The table below lists the elastic constant C12, elastic constant C44 and Debye temperature of 14 crystals of space group P4/mmm, calculated with r2SCAN in VASP 6.6.1. The column with the mean atomic mass was not calculated in the simulations but taken from the formula of each crystal.

```
crystal	C12 (GPa)	C44 (GPa)	mean atomic mass (u)	elastic Debye temperature (K)
TiNbN2	259.6	126.09	42	747
ZrMoCN	253.6	119.89	53	688
NbRu	205.5	51.45	97	326
TaNbSi2	180.2	39.45	83	390
Ti2Pb2O5	140.5	43.03	66	375
ZrAlC2	130.1	97.89	36	675
HgPd	99.8	50.53	154	195
Cd3BN3	89.0	25.49	56	317
Ba2InSbO6	88.5	76.82	61	474
BaSbPO2	85.0	41.06	64	397
KHf2BiO6	83.6	75.87	70	460
La2PN	61.8	49.17	81	365
NaLaBiI	37.3	12.72	124	188
CsGeI2Cl	5.6	12.67	99	176
```

Of all crystals in the table, TiNbN2 has the highest Debye temperature (747 K), and CsGeI2Cl has the lowest Debye temperature (176 K). As a tendency, a crystal with a higher elastic constant C44 also has a higher Debye temperature. One exception is NbRu, whose elastic constant C44 of 51.45 GPa is higher than the 41.06 GPa of BaSbPO2, whilst its Debye temperature, 326 K, is lower than 397 K. Likewise, HgPd has a higher elastic constant C44 than TaNbSi2 (50.53 GPa and 39.45 GPa), although the Debye temperature of HgPd, 195 K, is lower than the 390 K found for TaNbSi2. Averaged over the 4 crystals that contain nitrogen, the Debye temperature comes to 529 K. The other crystals average 366 K.